# Volume per atom, elastic constant C11, birefringence and electronic permittivity for a set of crystals of space group R-3 that contain oxygen

This table contains 6 crystals of space group R-3 that contain oxygen and their volume per atom, elastic constant C11, birefringence and electronic permittivity, each calculated with LDA in VASP.

<table>
<tr><th>crystal</th><th>volume per atom (Å³)</th><th>C11 (GPa)</th><th>birefringence, extraordinary less ordinary index</th><th>electronic relative permittivity</th></tr>
<tr><td>Li2ZrMoO6</td><td>10.46</td><td>251</td><td>0.0672</td><td>6.4</td></tr>
<tr><td>YAlO3</td><td>10.93</td><td>319</td><td>−0.0407</td><td>4.0</td></tr>
<tr><td>ScAlO3</td><td>9.78</td><td>388</td><td>−0.0616</td><td>4.2</td></tr>
<tr><td>MgSnO3</td><td>11.02</td><td>312</td><td>−0.0914</td><td>3.8</td></tr>
<tr><td>La2YAlO6</td><td>12.55</td><td>289</td><td>−0.1069</td><td>4.8</td></tr>
<tr><td>MgTiO3</td><td>9.91</td><td>355</td><td>−0.3022</td><td>4.8</td></tr>
</table>

As a rule, though with exceptions, the crystals with a larger volume per atom have a lower elastic constant C11. MgSnO3 and Li2ZrMoO6 run against this tendency: MgSnO3 has the larger volume per atom (11.02 Å³ against 10.46 Å³), yet its elastic constant C11 is higher (312 GPa against 251 GPa). La2YAlO6 shows the largest volume per atom, 12.55 Å³, while ScAlO3 shows the smallest volume per atom, 9.78 Å³.